Calculated mean nearest-neighbour distance and density of crystals of space group I4/mcm

Below are mean nearest-neighbour distance and density for 20 crystals of space group I4/mcm, as obtained from calculations with PET-OMat-S in UPET 0.3.1. Mean atomic mass is given for reference and is fixed by the formula of each crystal.

```
crystal  mean atomic mass (u)  mean nearest-neighbour distance (Å)  density (g/cm³)
MnCdO3                     43                                2.023              6.6
CaTiO3                     27                                2.060              3.9
SrRuO3                     47                                2.113              6.3
Fe5SnB2                    52                                2.125              7.6
Co2Cu                      60                                2.245              8.5
Mo2B                       68                                2.380              9.2
Ta5SiB2                   119                                2.381             14.0
W2B                       126                                2.391             16.9
Ni2Ir                     103                                2.397             12.7
Ta2B                      124                                2.482             15.0
Mo5Si3                     71                                2.497              8.0
V5Ge3                      59                                2.503              7.0
AgSi2                      55                                2.509              5.2
Ta5Ge3                    140                                2.635             13.9
Nb5Ge3                     85                                2.688              8.3
InP                        73                                2.743              5.6
FeSn2                      98                                2.751              8.5
Sr5Si3                     65                                3.097              3.3
CsPbBr3                   116                                3.178              4.6
In5Bi3                    150                                3.260              8.4
```

The highest density in the table belongs to W2B (16.9 g/cm³), the lowest to Sr5Si3 (3.3 g/cm³). Density and mean atomic mass tend to move together here. Crystals with a higher density mostly show a higher mean atomic mass. The tendency does not hold for Co2Cu compared with CsPbBr3. With density values of 8.5 g/cm³ and 4.6 g/cm³, their mean atomic masses are 60 u and 116 u, so the mean atomic mass of Co2Cu is lower. Its heavier atoms would make CsPbBr3 denser than Co2Cu if both packed equally tightly. They do not: the volume per atom of CsPbBr3 is 42.0 Å³, that of Co2Cu 11.8 Å³, and this is what makes CsPbBr3 the less dense crystal. Similar density does not imply similar mean atomic mass: Nb5Ge3 (8.3 g/cm³, 85 u) and In5Bi3 (8.4 g/cm³, 150 u) are an example. Going down the group in V5Ge3 7.0 g/cm³, Nb5Ge3 8.3 g/cm³, Ta5Ge3 13.9 g/cm³, the density becomes larger each time.